### Computed density and volume per atom for a set of crystals of space group Fmmm

Below we give the density and volume per atom for 6 crystals of space group Fmmm, as calculated with PBE+D3 in CP2K 2026.2. The mean atomic mass does not come from the calculations but follows directly from the formula.

| crystal | density (g/cm³) | volume per atom (Å³) | mean atomic mass (u) |
|---|---|---|---|
| Cs2Pb2I3Br2Cl | 4.57 | 45.66 | 125.62 |
| I | 5.00 | 42.11 | 126.90 |
| Cs2Pb2IBr2Cl3 | 4.34 | 41.08 | 107.33 |
| Ca2InGe | 4.40 | 25.25 | 66.90 |
| Ca2CdGe | 4.44 | 24.80 | 66.30 |
| Ca2ZnGe | 3.94 | 22.97 | 54.54 |

The density ranges from 3.94 g/cm³ for Ca2ZnGe to 5.00 g/cm³ for I. A higher density mostly goes with a higher mean atomic mass in this set. One exception is Ca2CdGe: its density is higher than that of Cs2Pb2IBr2Cl3 (4.44 g/cm³ against 4.34 g/cm³), yet its mean atomic mass is lower (66.30 u against 107.33 u). The 3 crystals that contain calcium have a mean density of 4.26 g/cm³, and the remaining ones a mean density of 4.64 g/cm³.